# Films that contain oxygen: computed ionisation energy, surface energy, band gap and mean nearest-neighbour distance

The ionisation energy, surface energy, band gap and mean nearest-neighbour distance given below were computed for 14 films that contain oxygen at the PBEsol level, with the unnamed plane-wave code used for all runs.

```
crystal,crystal structure,film,ionisation energy (eV),surface energy (J/m²),band gap (eV),mean nearest-neighbour distance (Å)
ZrHfO4(001),P-42_1m,19.3 Å,5.6,1.8,3.567,2.02
MgSc2GeO6(010),P2_1/c,5.3 Å,6.3,1.4,3.396,1.89
Ba2YNbO6(110),Fm-3m,8.9 Å,5.4,1.3,2.396,2.14
Y2O3(100),C2/m,4.5 Å,5.1,1.3,3.159,2.18
La2O3(11-20),P-3m1,5.9 Å,3.7,1.2,2.433,2.29
SiGeO4(010),Cmmm,15.3 Å,7.7,1.2,2.318,1.80
GeO2(100),rutile,4.4 Å,8.6,1.0,2.663,1.82
LaZnPO(100),P4/nmm,10.0 Å,3.9,1.0,0.892,2.33
Ca2Ti2MnO8(110),C2/m,15.6 Å,5.4,1.0,1.749,1.93
Mg4ZnO5(010),Immm,4.2 Å,5.0,1.0,2.656,2.10
AlInO3(10-10),P6_3/mmc,5.6 Å,6.1,0.9,1.576,1.89
ZnMoO4(110),P2/c,7.2 Å,8.0,0.6,2.433,1.81
V2CuO6(100),P-1,6.9 Å,6.7,0.3,0.438,1.71
KAgSiO3(001),C2/c,10.0 Å,4.0,-0.1,2.146,1.86
```

Where a crystal has a higher surface energy than another, its band gap is in most cases larger as well. A counterexample is given by Ba2YNbO6(110) and GeO2(100). Although Ba2YNbO6(110) has the higher surface energy (1.3 J/m² against 1.0 J/m²), a smaller band gap is obtained for it (2.396 eV against 2.663 eV). In terms of band gap, ZrHfO4(001) comes out on top with 3.567 eV, and V2CuO6(100) at the bottom with 0.438 eV.